We calculated the volume per atom, density and formation energy of 10 crystals that contain magnesium at the MACE-MPA-0 level with MACE 0.3.16. The values are listed in the table below.

```
crystal       structure  volume per atom (Å³)  density (g/cm³)  formation energy (eV/atom)
MgSiO3           P2_1/c                 10.84              3.1                       -2.97
Mg3SeS2              Cm                 24.54              2.4                       -1.36
Mg6ZnO7            R-3m                  9.72              3.9                       -2.63
Mg2ZnSe2S         I-4m2                 24.75              3.4                       -1.12
Mg2Cd3O5          I-4m2                 14.93              5.2                       -1.76
Mg4Te2SeS            Pm                 29.71              3.2                       -1.08
MgIn2O4          I4/mmm                 12.12              6.2                       -1.62
Mg3SnO            Pm-3m                 16.34              4.2                       -1.13
Mg2Bi      antifluorite                 30.40              4.7                       -0.05
Mg3ZnTeS3          Amm2                 24.93              3.0                       -1.12
```

There is a broad tendency for the volume per atom to increase with the formation energy: entries with a higher formation energy mostly show a larger volume per atom. The trend does not hold for Mg6ZnO7 and MgSiO3. The formation energy is higher for Mg6ZnO7 (-2.63 eV/atom) than for MgSiO3 (-2.97 eV/atom), but the volume per atom of Mg6ZnO7, 9.72 Å³, is smaller than the 10.84 Å³ of MgSiO3. Mg2ZnSe2S (-1.12 eV/atom) and Mg3SnO (-1.13 eV/atom) differ little in formation energy. Their volumes per atom, 24.75 Å³ and 16.34 Å³, are however clearly distinct.